Calculated minimum direct gap, electron affinity and ionisation energy for films that contain gallium

We calculated minimum direct gap, electron affinity and ionisation energy for 10 films that contain gallium with PBE+D3(BJ), running SIESTA. The values follow. Structures come from an earlier relaxation with PBE.

```
crystal,crystal structure,film,minimum direct gap (eV),electron affinity (eV),ionisation energy (eV)
Ga2O3(110),C2/m,12.0 Å,1.80,4.969,6.769
GaInAs2(11-20),R3m,10.6 Å,0.82,3.987,4.806
Ga2InN3(010),Cm,5.0 Å,0.65,4.304,4.958
Al2GaAsP2(010),Imm2,11.8 Å,1.73,4.133,5.203
Ga4InSb5(11-20),R3m,8.9 Å,0.89,3.795,4.448
Ga2S3(010),Cc,6.6 Å,2.07,3.905,5.958
GaInS3(010),Cm,7.7 Å,1.99,4.078,6.065
Ca4LiGaAs4(010),Cm,4.2 Å,1.25,2.998,4.207
GaIn2Sb2As(010),Cm,4.5 Å,1.58,3.553,4.834
Ga3AlAs4(010),Cm,10.2 Å,1.06,4.026,4.931
```

Of all entries, Ga2S3(010) has the largest minimum direct gap (2.07 eV) and Ga2InN3(010) the smallest (0.65 eV). As a rule, though not in every case, the crystals with a larger minimum direct gap also have a higher ionisation energy. Ca4LiGaAs4(010) and Ga2InN3(010) go against this tendency. The minimum direct gap of Ca4LiGaAs4(010) is 1.25 eV and that of Ga2InN3(010) is 0.65 eV, but the ionisation energy of Ca4LiGaAs4(010), 4.207 eV, is lower than that of Ga2InN3(010), 4.958 eV.